Below: longitudinal speed of sound and effective electron mass for 10 crystals of three elements, as calculated with r2SCAN in the unnamed plane-wave code.

| crystal | longitudinal speed of sound (km/s) | electron mass (mₑ) |
|---|---|---|
| NaTaO3 (R3c) | 5.96 | 0.58 |
| CsPbI3 (cubic perovskite) | 2.41 | 0.18 |
| Hg3PbS4 (P-43m) | 2.90 | 0.48 |
| Sc4InN5 (Immm) | 8.79 | 0.34 |
| BaZrO3 (cubic perovskite) | 6.94 | 0.52 |
| In4As3P (Pm) | 4.32 | 0.03 |
| TiNiSi (half-Heusler) | 7.69 | 0.93 |
| ScGa5N6 (R3) | 7.37 | 0.22 |
| GaAlN2 (P3m1) | 8.80 | 0.25 |
| Sc5InN6 (P2/m) | 8.97 | 0.32 |

At the top of the range for effective electron mass stood TiNiSi with 0.93 mₑ, and at the bottom stood In4As3P with 0.03 mₑ. No clear tendency linked the longitudinal speed of sound to the effective electron mass among these crystals. Mean effective electron mass: 0.23 mₑ for the 3 crystals that contain indium, 0.45 mₑ for the others.